What follows is a table of density and volume per atom for 13 crystals of two elements, computed with PBE in the unnamed code. Mean atomic mass in the table comes from the formula, not from the calculations.

| crystal | structure | mean atomic mass (u) | density (g/cm³) | volume per atom (Å³) |
|---|---|---|---|---|
| CaB6 | P4/mmm | 14.99 | 2.1 | 12.1 |
| BaSi12 | P-31m | 36.49 | 3.0 | 20.1 |
| Si3O | P6_3/mmc | 25.06 | 3.2 | 13.1 |
| CsSi3 | P-3m1 | 54.29 | 3.3 | 27.2 |
| HfSi4 | P4/mmm | 58.17 | 3.3 | 29.0 |
| Ga4O | P6/mmm | 58.98 | 5.2 | 18.9 |
| GaB | Fd-3m | 40.27 | 5.2 | 12.8 |
| SnSe | I4mm | 98.84 | 5.9 | 28.0 |
| PbO2 | Aea2 | 79.73 | 7.3 | 18.2 |
| BiS | CsCl type | 120.52 | 8.7 | 22.9 |
| HfO2 | P1 | 70.16 | 10.2 | 11.4 |
| Ta2Ga | I4/mmm | 143.87 | 13.8 | 17.3 |
| CdW3 | Cu3Au type | 165.98 | 16.5 | 16.7 |

In general, a higher mean atomic mass comes with a higher density in this table. HfSi4 goes against this: its mean atomic mass is higher than that of GaB (58.17 u against 40.27 u), yet its density is lower, 3.3 g/cm³ against 5.2 g/cm³. More room per atom is the whole story here. HfSi4 has 29.0 Å³ per atom and GaB only 12.8 Å³, so even with heavier atoms HfSi4 ends up less dense.

With PBE, volumes tend to be slightly too large, and densities correspondingly slightly too low.